Table of density of states near the Fermi level and work function for films with (001) faces

This table holds the density of states near the Fermi level and work function of 7 films with (001) faces. The numbers come from PBEsol calculations run in VASP 6.6.1.

```
crystal       crystal structure                     film  DOS within 0.2 eV of the Fermi level (states/eV per atom)  work function (eV)
LuYS2(001)                    –  11 Å, Lu at the surface                                                      0.528                2.53
BaSi(001)                  Cmcm                   10.2 Å                                                      0.764                2.56
ScSi(001)                  Cmcm                    5.5 Å                                                      1.056                3.71
Pb(001)                       –   7 Å, Pb at the surface                                                      0.808                3.82
TiGe2(001)                 Fddd                    6.6 Å                                                      1.036                4.11
ScIn2S3(001)                  –   8 Å, In at the surface                                                      0.923                4.49
Pd(001)                     fcc                   13.6 Å                                                      2.160                5.24
```

As a rule, a higher density of states near the Fermi level comes with a larger work function. There may be exceptions. Compare ScSi(001) (density of states near the Fermi level 1.056 states/eV per atom, work function 3.71 eV) with ScIn2S3(001) (density of states near the Fermi level 0.923 states/eV per atom, work function 4.49 eV). ScSi(001) has the higher density of states near the Fermi level, yet the smaller work function. Pd(001) has the largest work function in the table, with 5.24 eV. LuYS2(001) has the smallest work function, with 2.53 eV.